We calculated elastic constant C33, volume per atom and maximum zone-centre phonon frequency without LO shift for 7 crystals of space group I-4 that contain nitrogen. The method was PET-OMAD-S, and the program was UPET. No calculation was needed for the mean atomic mass. The formula gives it.

```
crystal    C33 (GPa)  volume per atom (Å³)  max. phonon at Γ, no LO shift (cm⁻¹)  mean atomic mass (u)
ScAl2InN4        204                  12.5                                   665                  33.7
MgAl2GeN4        258                  11.1                                   704                  25.9
NaLiAsPN4        121                  11.0                                   932                  24.0
ZrSi5N8          257                  10.6                                   952                  24.6
Si5SnN8          303                  10.5                                   968                  26.5
Li3TlH8N4         42                  10.4                                  3396                  18.1
Li3AgH8N4         49                   8.4                                  3375                  12.0
```

The mean atomic mass and the elastic constant C33 tend to rise together. ScAl2InN4 and MgAl2GeN4 go against the tendency. The mean atomic mass is higher for ScAl2InN4, at 33.7 u against 25.9 u. Its elastic constant C33 is still lower, at 204 GPa against 258 GPa.